Crystals that contain arsenic: band gaps

Calculations with RPBE in GPAW 26.7.0 give the band gaps for the 10 crystals that contain arsenic in the table below. The crystal structures used here had been relaxed beforehand with rev-vdW-DF2. We include the mean atomic mass for reference. It comes from the chemical formula, not from the calculations. The band gaps here come from RPBE, which usually gives smaller values than measurement does.

```
crystal    structure  mean atomic mass (u)  band gap (eV)
CdPbAsCl        P3m1                 107.5            0.0
InB5As6         Amm2                  51.5            0.0
WAsBr          P-6m2                 112.9            0.0
MoAsBr         P-6m2                  83.6            0.0
GaB5As3N3      P-6m2                  32.5            0.4
AlAsPN          P3m1                  36.7            0.7
AsN           Cmc2_1                  44.5            1.3
MoSiAs2O8         Pm                  33.5            1.6
SiAs2TeO8         Pm                  36.1            1.6
WSiAs2O8          Pm                  40.8            2.1
```

In most of the table, the band gap falls as the mean atomic mass rises, so that a higher mean atomic mass tends to come with a smaller band gap. One exception: WSiAs2O8 has a higher mean atomic mass than GaB5As3N3 (40.8 u against 32.5 u), while its band gap is larger (2.1 eV against 0.4 eV).